## Table of volume per atom and density, crystals that contain zinc

The table below lists volume per atom and density for 11 crystals that contain zinc, calculated with CHGNet 0.3.0 in the chgnet package. The average atomic mass column is taken from the chemical formula, not computed.

```
crystal	volume per atom (Å³)	mean atomic mass (u)	density (g/cm³)
Zn2Cd3Hg2Te7 (R3m)	34.46	126	6.066
Zn2Hg2Te2SeS (P3m1)	29.24	112	6.377
Mg2ZnCd4HgTe8 (Imm2)	34.97	112	5.297
ZnCdTe2 (P3m1)	32.66	108	5.504
ZnTe (zinc blende)	29.67	96	5.400
ZnCd3Se4 (Pm)	28.21	90	5.287
ZnCdHgS3 (P3m1)	24.40	79	5.382
MgZnSe2 (P6_3mc)	25.45	62	4.038
Zn2GeSnP4 (I-4)	22.01	56	4.206
ZnS (R3m)	20.24	49	3.998
Mg2ZnO3 (P-3m1)	9.81	27	4.569
```

Crystals with a higher mean atomic mass tend to have a higher density as well, though not without exceptions. Mg2ZnCd4HgTe8 and ZnTe do not fit the tendency. The mean atomic mass of Mg2ZnCd4HgTe8 is higher (112 u against 96 u), while its density is lower (5.297 g/cm³ against 5.400 g/cm³). The relation used here is density equals mean atomic mass over volume per atom, times 1.6605 when the mass is in u, the volume in Å³ and the density in g/cm³. The highest density in the table belongs to Zn2Hg2Te2SeS (6.377 g/cm³), the lowest to ZnS (3.998 g/cm³). Mean density: 5.729 g/cm³ for the 5 crystals that contain tellurium, 4.580 g/cm³ for the remaining ones.